Listed below are 15 crystals of three elements with their bulk modulus and mean nearest-neighbour distance, calculated in VASP at the LDA level.

```
crystal                bulk modulus (GPa)  mean nearest-neighbour distance (Å)
CaZnO2 (P3m1)                       109.3                                2.003
TiAlN2 (P4/mmm)                     289.3                                2.047
Ba2Pt3O8 (R-3m)                     127.6                                2.093
TaMoC2 (P-6m2)                      351.6                                2.191
TaNb3C4 (Pm-3m)                     340.5                                2.214
HfAg3C (Pm-3m)                      160.3                                2.302
Zn2CdS3 (P3m1)                       77.8                                2.325
LiAgS (Cmcm)                         24.7                                2.373
AlGa2As3 (P3m1)                      75.0                                2.432
LiAlGe (half-Heusler)                63.5                                2.564
Li2PdSb (F-43m)                      83.2                                2.701
NaAlGe (half-Heusler)                52.5                                2.705
AgInTe2 (I-42d)                      49.8                                2.732
BaAgAs (P6_3/mmc)                    58.4                                2.875
CdHg3Te4 (Pm-3m)                     65.5                                2.978
```

The mean nearest-neighbour distance and the bulk modulus tend to move in opposite directions: where the mean nearest-neighbour distance is larger, the bulk modulus is mostly lower. CdHg3Te4 and LiAgS depart from this tendency. The mean nearest-neighbour distance of CdHg3Te4 is larger (2.978 Å against 2.373 Å), but its bulk modulus is higher (65.5 GPa against 24.7 GPa). TaNb3C4 and CaZnO2 form another exception. Of the two, TaNb3C4 has the larger mean nearest-neighbour distance, 2.214 Å against 2.003 Å, but its bulk modulus of 340.5 GPa is higher than the 109.3 GPa of CaZnO2. In the table, the bulk modulus of TaMoC2 (351.6 GPa) is the highest, and that of LiAgS (24.7 GPa) the lowest.